Mean nearest-neighbour distance and effective electron mass for crystals that contain oxygen

The table lists 8 crystals that contain oxygen. For each, it gives the mean nearest-neighbour distance and effective electron mass. The values were calculated with PBEsol in Quantum ESPRESSO.

```
crystal      structure  mean nearest-neighbour distance (Å)  electron mass (mₑ)
Zr2TiSi3O12         P2                               1.6905                 1.9
ZrGeO3            Pnma                               2.0852                 1.3
Zr2TiSiO8         C2/m                               1.8837                 1.0
Hf4Zn3SnO12       Im-3                               2.0798                 0.8
SiGeO4             I-4                               1.6494                 0.6
K2ZnS2O6          R-3m                               1.8382                 0.5
Sr2SnPbO6         I4/m                               2.1727                 0.3
In6TeO12           R-3                               2.0371                 0.2
```

Knowing the effective electron mass did not help to predict the mean nearest-neighbour distance here. The two were not clearly related.